# A table of band gap and density for crystals that contain chlorine

The table below collects the band gap and density of 8 crystals that contain chlorine, all of them calculated with LDA in GPAW.

| crystal | structure | band gap (eV) | density (g/cm³) |
|---|---|---|---|
| Li2ClF | P4/mmm | 6.105 | 2.339 |
| BaCl2 | Pnma | 4.633 | 4.263 |
| Li6ZnCl8 | Fm-3m | 4.304 | 2.623 |
| K4I2BrCl | Cm | 3.795 | 3.171 |
| AgCl | wurtzite | 0.812 | 4.952 |
| CuBiPCl | P3m1 | 0.311 | 6.911 |
| Cd2PCl | P3m1 | 0.000 | 4.688 |
| ZrCl | wurtzite | 0.000 | 5.482 |

Among these crystals the density is highest for CuBiPCl, at 6.911 g/cm³, and lowest for Li2ClF, at 2.339 g/cm³. A tendency can be seen between the two properties, in that a higher density usually comes with a smaller band gap. Compare CuBiPCl and Cd2PCl. Although the density of CuBiPCl is higher (6.911 g/cm³ against 4.688 g/cm³), its band gap (0.311 eV) is larger than the 0.000 eV of Cd2PCl. With LDA, the calculated band gaps usually fall below the measured values.